This table covers 9 crystals that contain copper. The density of states near the Fermi level and mean nearest-neighbour distance shown for each were computed with PBEsol, and the runs were done in GPAW.

| crystal | DOS within 0.2 eV of the Fermi level (states/eV per atom) | mean nearest-neighbour distance (Å) |
|---|---|---|
| InCuAg (Imm2) | 0.25 | 2.72 |
| In5Cu3 (Pm) | 0.35 | 2.63 |
| Cu3Au3Sn2 (Amm2) | 0.27 | 2.66 |
| CuAu2 (C2/c) | 0.29 | 2.71 |
| ZnCuTeS (R3m) | 0.39 | 2.32 |
| Zn3Ni2Cu (P4/mmm) | 0.35 | 2.49 |
| InCu2AuSn2 (I4mm) | 0.38 | 2.71 |
| LaCu5 (P6/mmm) | 0.66 | 2.58 |
| Cu2Pt (R32) | 0.51 | 2.62 |

The mean nearest-neighbour distance spans from 2.32 Å for ZnCuTeS to 2.72 Å for InCuAg. Crystals with a higher density of states near the Fermi level mostly have a smaller mean nearest-neighbour distance, though the trend is not strict. One exception is LaCu5, with a density of states near the Fermi level of 0.66 states/eV per atom and a mean nearest-neighbour distance of 2.58 Å, compared with ZnCuTeS, with a density of states near the Fermi level of 0.39 states/eV per atom and a mean nearest-neighbour distance of 2.32 Å. Its density of states near the Fermi level is higher, but its mean nearest-neighbour distance is larger. Cu2Pt and Zn3Ni2Cu also go against the tendency. The density of states near the Fermi level of Cu2Pt is higher (0.51 states/eV per atom against 0.35 states/eV per atom), but its mean nearest-neighbour distance (2.62 Å) is larger than that of Zn3Ni2Cu (2.49 Å).